Calculated band gap and electronic permittivity of crystals of three elements

We calculated the band gap and electronic permittivity of 14 crystals of three elements with LDA. The calculations were run in VASP 6.6.1. The results are in the table.

| crystal | structure | band gap (eV) | electronic relative permittivity |
|---|---|---|---|
| NaLi2As | Heusler | 1.02 | 7.755 |
| YAlO3 | cubic perovskite | 2.80 | 4.645 |
| Th2SeN2 | I4/mmm | 1.69 | 9.210 |
| BaCa2Sb2 | P-3m1 | 1.04 | 8.407 |
| SnPbO3 | P4mm | 1.44 | 5.844 |
| LaAsO4 | I4_1/amd | 3.95 | 3.689 |
| Li2ICl | R-3m | 3.15 | 3.931 |
| Ca2ZnO3 | P-3m1 | 3.35 | 4.290 |
| NaTaO3 | P4/mbm | 2.24 | 5.375 |
| Si2GeN4 | R3m | 2.56 | 5.638 |
| KNaTe | P4/nmm | 2.02 | 4.471 |
| GaAlN2 | P-6m2 | 2.07 | 5.390 |
| Al3As2P | Imm2 | 1.30 | 9.096 |
| K2SiF6 | Fm-3m | 7.81 | 2.022 |

In most cases, a higher electronic permittivity goes with a smaller band gap. There may be exceptions. An exception is Th2SeN2. Its electronic permittivity is higher than that of NaLi2As, at 9.210 against 7.755. Its band gap is larger, though, at 1.69 eV against 1.02 eV. Of all the crystals, Th2SeN2 has the highest electronic permittivity (9.210). K2SiF6 has the lowest electronic permittivity (2.022).